For 11 crystals that contain chromium, the table reports the net spin moments per atom as calculated with PBE in SIESTA. The crystal structures come from an earlier relaxation with a different method, PBEsol. Unlike the other columns, the mean atomic mass follows directly from the formula, not from the calculations.

| crystal | mean atomic mass (u) | net moment per atom (μB) |
|---|---|---|
| Cr5FeTe3Se3 (P3m1) | 78.0 | 1.55 |
| CrNiAs (Pmm2) | 61.9 | 0.88 |
| Rb2KCrF6 (Fm-3m) | 37.6 | 0.30 |
| CrFe4SiB2 (I4/mcm) | 40.6 | 0.84 |
| Cr4AlCuS8 (F-43m) | 39.6 | 0.85 |
| Ti2Nb3CrN6 (P3m1) | 42.5 | 0.18 |
| MnCrNi2As2 (Pmm2) | 62.4 | 0.79 |
| Ti2TaCrC2 (P6_3/mmc) | 58.8 | 0.38 |
| VCrCN (Cm) | 32.2 | 0.00 |
| CrBe12 (I4/mmm) | 12.3 | 0.12 |
| Ti3Cr3Al2C4 (P-3m1) | 33.5 | 0.11 |

Of all entries, Cr5FeTe3Se3 has the largest net spin moment per atom (1.55 μB) and VCrCN the smallest net spin moment per atom (0.00 μB). The table shows a tendency for the net spin moment per atom to be larger when the mean atomic mass is higher. Compared with Cr4AlCuS8, Ti2TaCrC2 has a higher mean atomic mass (58.8 u against 39.6 u) and still a net spin moment per atom that is smaller (0.38 μB against 0.85 μB).